I ran r2SCAN+D3(BJ) calculations in the unnamed plane-wave code for 16 films with (110) faces, and the table gives the resulting electron affinity and mean nearest-neighbour distance.

| crystal | crystal structure | film | electron affinity (eV) | mean nearest-neighbour distance (Å) |
|---|---|---|---|---|
| Li2ClF(110) | P4/mmm | 16.5 Å | 0.76 | 2.0890 |
| GaAlP2(110) | I-42d | 9.6 Å | 4.46 | 2.3330 |
| ZnO(110) | P4_2/mnm | 5.9 Å | 4.64 | 1.8675 |
| ZnCN2(110) | I-42d | 15.5 Å | 2.86 | 1.3988 |
| AlGa2N3(110) | – | 10 Å, Al at the surface | 3.46 | 1.8723 |
| Hf2InPt2Sb(110) | I-42d | 4.5 Å | 4.05 | 2.6244 |
| ScGa2N3(110) | – | 10 Å, Sc at the surface | 1.80 | 1.9503 |
| MgHgTe2(110) | I-42d | 13.7 Å | 3.90 | 2.7634 |
| Sr2SnO4(110) | Cmce | 7.8 Å | 2.15 | 2.1088 |
| SiO2(110) | rutile | 8.9 Å | 3.60 | 1.7248 |
| SrCaSbI(110) | P4/mmm | 13.2 Å | 2.95 | 3.1840 |
| ThGeO4(110) | I4_1/amd | 12.8 Å | 3.15 | 1.8531 |
| LaSO(110) | Cmce | 8.0 Å | 1.62 | 2.1975 |
| SnO2(110) | rutile | 10.2 Å | 6.23 | 2.0150 |
| LiZnP(110) | half-Heusler | 10.2 Å | 2.81 | 2.4097 |
| Li2VO2F(110) | C2/m | 7.9 Å | 2.55 | 1.9043 |

Of all the crystals in the table, SnO2(110) came out with the largest electron affinity, 6.23 eV, while Li2ClF(110) came out with the smallest electron affinity, 0.76 eV. There was no clear trend between the electron affinity and the mean nearest-neighbour distance in this set. I split the table into the 3 crystals that contain lithium and the remainder. The mean electron affinity was 2.04 eV for the first group and 3.45 eV for the second.